## Calculated minimum direct gap, density and volume per atom of crystals that contain strontium

The table below lists the minimum direct gap, density and volume per atom of 9 crystals that contain strontium, calculated with PBE in SIESTA. Volumes from PBE tend to be slightly larger than measured ones, which makes the densities slightly too low.

| crystal | minimum direct gap (eV) | density (g/cm³) | volume per atom (Å³) |
|---|---|---|---|
| BaSrHf2O6 (Imm2) | 3.820 | 7.8 | 14.496 |
| Sr2HfO4 (Pbam) | 3.408 | 6.5 | 15.245 |
| Sr3ZrHfO7 (I4mm) | 3.458 | 5.9 | 15.159 |
| BaSrZr2O6 (I-42m) | 3.415 | 5.7 | 14.654 |
| Ba3SrNb2O9 (P-3m1) | 2.874 | 5.7 | 16.128 |
| Sr4As2O (I4/mmm) | 1.391 | 4.4 | 28.093 |
| Sr2SO (R-3m) | 2.915 | 4.1 | 22.479 |
| SrGaSiH (P3m1) | 1.006 | 4.0 | 19.234 |
| SrS (rock salt) | 3.066 | 3.5 | 28.059 |

Where volume per atom is larger, density is usually lower. Against the tendency, Sr2HfO4 shows a larger volume per atom than BaSrZr2O6 (15.245 Å³ vs. 14.654 Å³), while its density is higher (6.5 g/cm³ vs. 5.7 g/cm³). Although Sr2HfO4 takes up more volume per atom than BaSrZr2O6, its mean atomic mass of 60 u, against 50 u, is what makes it the denser of the two. Close in volume per atom (14.496 Å³ vs. 14.654 Å³), BaSrHf2O6 and BaSrZr2O6 still differ clearly in density: 7.8 g/cm³ against 5.7 g/cm³.